Data set: maximum atomic spin moment, mean nearest-neighbour distance and work function of films with (001) faces

This table lists the maximum atomic spin moment, mean nearest-neighbour distance and work function of 12 films with (001) faces. We calculate all values with PBEsol in GPAW.

| crystal | crystal structure | film | max. spin moment of an atom (μB) | mean nearest-neighbour distance (Å) | work function (eV) |
|---|---|---|---|---|---|
| MnAu2(001) | I4/mmm | 8.7 Å | 3.9 | 2.747 | 4.9 |
| Fe(001) | bcc | 11.2 Å | 2.9 | 2.422 | 4.0 |
| FeNi(001) | Pmma | 8.6 Å | 2.8 | 2.432 | 4.6 |
| MnAs(001) | Pnma | 11.9 Å | 2.7 | 2.356 | 4.7 |
| MnAlGe(001) | – | 12 Å, Al at the surface | 2.0 | 2.556 | 4.6 |
| CoPt(001) | Pmma | 18.2 Å | 2.0 | 2.573 | 5.4 |
| Co(001) | fcc | 3.5 Å | 1.8 | 2.347 | 4.8 |
| CoNi2CuIr(001) | – | 12 Å, Ir at the surface | 1.7 | 2.442 | 5.5 |
| Fe2MoB4(001) | Immm | 6.3 Å | 1.5 | 1.942 | 4.7 |
| Ga3Fe(001) | P4_2/mnm | 9.7 Å | 1.2 | 2.390 | 4.5 |
| ZrHfCu(001) | – | 11 Å, Hf at the surface | 0.4 | 2.764 | 4.1 |
| Ni2Cu3(001) | C2/m | 10.6 Å | 0.3 | 2.416 | 4.8 |

MnAu2(001) has the largest maximum atomic spin moment in the table, at 3.9 μB, and Ni2Cu3(001) has the smallest, at 0.3 μB. The maximum atomic spin moment varies without any clear dependence on the mean nearest-neighbour distance.